Listed below are 14 crystals that contain tin together with their formation energy and volume per atom, as calculated with rVV10 in the unnamed code.

```
crystal      structure  formation energy (eV/atom)  volume per atom (Å³)
Mg2ZnSn5O8        Pmm2                      -1.636                  17.3
Mg3Sn5O8          P4mm                      -1.800                  17.3
Zn3Sn5O8          P4mm                      -1.314                  17.4
MgZn2Sn5O8        Pmm2                      -1.476                  17.4
Si3Ge2Sn3C4       P3m1                       0.473                  17.6
VSnS4            P-3m1                      -0.657                  20.9
Ti2Sn2SeS7        P3m1                      -0.896                  22.1
Hf2Sn2SeS7        P3m1                      -1.063                  23.6
Zr2Sn2SeS7        P3m1                      -1.069                  23.8
ZrSn3Se8          P2/m                      -0.525                  26.9
SnSe2           I4/mcm                      -0.252                  27.0
SnSe2        CdI2 type                      -0.302                  27.0
ZrSnTe4           P2/m                      -0.432                  33.1
Sn3Te4            R-3m                      -0.182                  34.2
```

Along Ti2Sn2SeS7 22.1 Å³, Zr2Sn2SeS7 23.8 Å³, Hf2Sn2SeS7 23.6 Å³, in which one element descends its group of the periodic table, the volume per atom moves up and down rather than in one direction. Crystals with a higher formation energy mostly show a larger volume per atom too, even if a few do not follow this pattern. The tendency breaks down for Si3Ge2Sn3C4 and ZrSn3Se8: Si3Ge2Sn3C4 has the higher formation energy of the two (0.473 eV/atom against -0.525 eV/atom), yet its volume per atom (17.6 Å³) is smaller than that of ZrSn3Se8 (26.9 Å³). For the 4 crystals that contain oxygen, the volume per atom averages 17.4 Å³. The other crystals in the table average 25.6 Å³.